Calculated density and maximum zone-centre phonon frequency without LO shift for crystals of three elements

We consider 9 crystals of three elements. Their density and maximum zone-centre phonon frequency without LO shift were computed in UPET 0.3.1 at the PET-MAD-S 1.6 level and are listed below. The column for mean atomic mass is taken from the formula alone, not from the calculations.

| crystal | structure | density (g/cm³) | mean atomic mass (u) | max. phonon at Γ, no LO shift (cm⁻¹) |
|---|---|---|---|---|
| CsCd4As3 | P4/mmm | 5.98 | 101 | 182.6 |
| AgIrTe4 | P2_1/c | 8.66 | 135 | 161.3 |
| RbZnBi | P4/nmm | 6.01 | 120 | 152.1 |
| Sc2PCl3 | P4/mmm | 2.75 | 38 | 279.9 |
| PdPt2S3 | Cmc2_1 | 9.25 | 99 | 444.9 |
| SrCa2F6 | I4/mmm | 3.61 | 31 | 404.7 |
| CdPdP4 | Pc | 5.18 | 57 | 455.5 |
| LiCrRu2 | Heusler | 8.90 | 65 | 507.2 |
| Zn2PdPt | Pmmm | 12.78 | 108 | 205.6 |

On the whole, the mean atomic mass is lower where the maximum zone-centre phonon frequency without LO shift is higher. This is a tendency, not a law. LiCrRu2 is an exception. Its maximum zone-centre phonon frequency without LO shift is higher than that of SrCa2F6 (507.2 cm⁻¹ against 404.7 cm⁻¹). Yet its mean atomic mass, 65 u, is higher than that of SrCa2F6, 31 u. Of all entries, LiCrRu2 has the highest maximum zone-centre phonon frequency without LO shift (507.2 cm⁻¹). At the other end stands RbZnBi, with 152.1 cm⁻¹.